**Band gap and mean nearest-neighbour distance of crystals of space group P3m1 that contain nitrogen**

For 9 crystals of space group P3m1 that contain nitrogen, the band gap and mean nearest-neighbour distance were calculated with revTPSS in VASP, and the results are collected below. It should be kept in mind that such calculations do not establish that all of these crystals can be prepared, since some of them exist only on paper.

```json
[
  {"crystal": "ScAlN2", "band gap (eV)": 3.07, "mean nearest-neighbour distance (Å)": 1.9462},
  {"crystal": "ScAl2N3", "band gap (eV)": 2.80, "mean nearest-neighbour distance (Å)": 1.9288},
  {"crystal": "ScBN2", "band gap (eV)": 2.02, "mean nearest-neighbour distance (Å)": 1.6976},
  {"crystal": "ScGaN2", "band gap (eV)": 1.95, "mean nearest-neighbour distance (Å)": 1.9957},
  {"crystal": "ScInN2", "band gap (eV)": 1.26, "mean nearest-neighbour distance (Å)": 2.1312},
  {"crystal": "GaIn2N3", "band gap (eV)": 0.00, "mean nearest-neighbour distance (Å)": 2.0589},
  {"crystal": "AlGa2AsN2", "band gap (eV)": 0.00, "mean nearest-neighbour distance (Å)": 2.0233},
  {"crystal": "HfTiMo2CN3", "band gap (eV)": 0.00, "mean nearest-neighbour distance (Å)": 2.1826},
  {"crystal": "TiNbCrN3", "band gap (eV)": 0.00, "mean nearest-neighbour distance (Å)": 2.1023}
]
```

On the whole, the mean nearest-neighbour distance is smaller where the band gap is larger, although the rule is not strict. One exception is ScInN2, which has a larger band gap than AlGa2AsN2 (1.26 eV against 0.00 eV) but a larger mean nearest-neighbour distance (2.1312 Å against 2.0233 Å). A mean band gap of 2.22 eV belongs to the 5 crystals that contain scandium, and one of 0.00 eV to all the others. In ScBN2 2.02 eV, ScAlN2 3.07 eV, ScGaN2 1.95 eV, ScInN2 1.26 eV, the steps down the group do not move the band gap consistently one way.